## On the substitution energy and gap between filled and empty levels of cobalt-doped crystals that contain oxygen

The substitution energy and gap between filled and empty levels of 11 cobalt-doped crystals that contain oxygen were calculated with PBEsol by means of VASP. The values are reported in the table below.

| crystal | crystal structure | defect | substitution energy (eV) | gap between filled and empty levels (eV) |
|---|---|---|---|---|
| BiFeO3 | R3c | Co-doped, cell of 30 atoms | 1.14 | 0.000 |
| Fe2S3O12 | R-3 | Co-doped, cell of 34 atoms | 1.55 | 0.000 |
| ZnO | zinc blende | Co-doped, cell of 32 atoms | 1.87 | 0.000 |
| LiMnO2 | Pmmn | Co-doped, cell of 32 atoms | 1.93 | 0.000 |
| CrBO3 | R-3c | Co-doped, cell of 40 atoms | 2.64 | 0.592 |
| AlGa2InO6 | Cm | Co-doped, cell of 30 atoms | 3.37 | 0.123 |
| AlGaO3 | R-3 | Co-doped, cell of 40 atoms | 3.54 | 0.000 |
| SnO2 | P4_2/mnm | Co-doped, cell of 24 atoms | 3.64 | 0.039 |
| LiNbO3 | R3c | Co-doped, cell of 40 atoms | 3.73 | 0.698 |
| Li2TaNbO6 | R3 | Co-doped, cell of 40 atoms | 3.83 | 0.654 |
| LiAlO2 | P4_12_12 | Co-doped, cell of 32 atoms | 6.35 | 0.077 |

The substitution energy and the gap between filled and empty levels are broadly related in the same sense, a higher substitution energy usually going with a larger gap between filled and empty levels. An exception is provided by Co-doped SnO2 and Co-doped CrBO3. The substitution energy is higher for Co-doped SnO2, at 3.64 eV compared with 2.64 eV, yet the gap between filled and empty levels of Co-doped SnO2 is smaller, at 0.039 eV compared with 0.592 eV. Another deviation is observed for Co-doped LiAlO2 and Co-doped LiNbO3. Of the two, the higher substitution energy belongs to Co-doped LiAlO2, at 6.35 eV against 3.73 eV, whereas the gap between filled and empty levels of Co-doped LiAlO2 is smaller, at 0.077 eV against 0.698 eV.